# Band gaps of crystals of space group Pbcn: Calculated Values

The band gaps of 8 crystals of space group Pbcn were computed in GPAW 26.7.0 at the r2SCAN level and are listed here. The mean atomic mass column is derived from each formula rather than computed.

```
crystal  band gap (eV)  mean atomic mass (u)
W2B                0.0                   126
PbO2               0.0                    80
SnO2               2.1                    50
ZrO2               4.9                    41
GeO2               2.6                    35
TiO2               3.0                    27
SiO2               6.8                    20
MgH2               4.3                     9
```

Down the group, the band gap falls without a break: SiO2 6.8 eV, GeO2 2.6 eV, SnO2 2.1 eV, PbO2 0.0 eV. Crystals with a larger band gap mostly have a lower mean atomic mass. Compare ZrO2 with TiO2: the band gap is 4.9 eV against 3.0 eV, while the mean atomic mass is 41 u against 27 u, so ZrO2 has the higher mean atomic mass despite the larger band gap.